Here are calculated work function and maximum atomic spin moment for 15 films with (001) faces. The calculations were done with PBEsol in GPAW 26.7.0. The crystal structures were relaxed with PBE before these calculations.

```
crystal           crystal structure                     film  work function (eV)  max. spin moment of an atom (μB)
Fe3Co2(001)                       –   9 Å, Co at the surface                 4.1                              2.42
Ti2In3(001)                       –  12 Å, Ti at the surface                 3.8                              0.70
Fe2NiO3(001)                      –  13 Å, Fe at the surface                 4.0                              3.59
Ni(001)                         fcc                    8.8 Å                 5.0                              0.78
Fe3Cu2(001)                       –   9 Å, Cu at the surface                 4.3                              2.42
Fe(001)                         bcc                    5.7 Å                 4.1                              2.88
FeB(001)                       Pnma                    6.0 Å                 4.6                              2.00
Co2Pd3(001)                       –  10 Å, Co at the surface                 4.5                              2.07
Co(001)                       Fd-3m                    6.0 Å                 3.5                              1.86
FeNiCuO3(001)                     –  13 Å, Cu at the surface                 4.7                              3.69
Ta2Fe(001)                        –  10 Å, Fe at the surface                 4.3                              1.94
In3Fe2(001)                       –  12 Å, Fe at the surface                 3.9                              2.30
Ti2FeS4(001)                   C2/m                    5.3 Å                 4.6                              2.74
Ga2FeCo3As2(001)                  –   9 Å, Fe at the surface                 4.4                              2.25
Sr2CrO4(001)                 I4/mmm                   19.1 Å                 2.6                              1.77
```

Knowing the maximum atomic spin moment of a crystal here tells you little about its work function. Of all entries, FeNiCuO3(001) has the largest maximum atomic spin moment, at 3.69 μB, and Ti2In3(001) has the smallest, at 0.70 μB. Mean maximum atomic spin moment: 2.62 μB for the 10 crystals that contain iron, 1.44 μB for all others.